### Screening results: densities of states near the Fermi level for crystals that contain scandium

This table brings together the densities of states near the Fermi level of 18 crystals that contain scandium. The numbers come from calculations with PBE in VASP. The crystal structures were relaxed beforehand with PBEsol. The column with the mean atomic mass needs no calculation, since it follows from the chemical formula.

```
crystal             mean atomic mass (u)  DOS within 0.2 eV of the Fermi level (states/eV per atom)
ScPb2BiS6 (Fm-3m)                  86.07                                                       0.61
ScWSiGe (Pmc2_1)                   82.38                                                       0.64
ScPb2SbS6 (Fm-3m)                  77.35                                                       0.32
ScNbGa2 (P4/mmm)                   69.33                                                       0.68
Sc2TeSeO (R3m)                     62.50                                                       0.17
Sc3In (Cu3Au type)                 62.42                                                       1.77
Sc4Te (P-42_1c)                    61.48                                                       0.99
LiScZn4Ge4 (P4mm)                  60.39                                                       0.32
Sc2V2CuPd (P4/mmm)                 60.29                                                       0.84
Sc2AlAs3 (P-6m2)                   56.94                                                       0.20
ScHfTi2Si4 (Pm)                    53.94                                                       0.47
Sc2V2CoCu (P4/mmm)                 52.38                                                       0.75
ScVSiGe (Pmc2_1)                   49.15                                                       0.40
Sc2CuGeN4 (P-6m2)                  35.26                                                       0.44
Sc4CN3 (Pm-3m)                     29.23                                                       0.24
LiSc (P4mm)                        25.95                                                       1.18
LiSc (P4/nmm)                      25.95                                                       1.24
ScCrH2 (Pmmm)                      24.74                                                       0.41
```

Sc3In stands out with the highest density of states near the Fermi level in the table (1.77 states/eV per atom), and Sc2TeSeO has the lowest density of states near the Fermi level (0.17 states/eV per atom). Across this set, knowing the density of states near the Fermi level of a crystal says little about its mean atomic mass.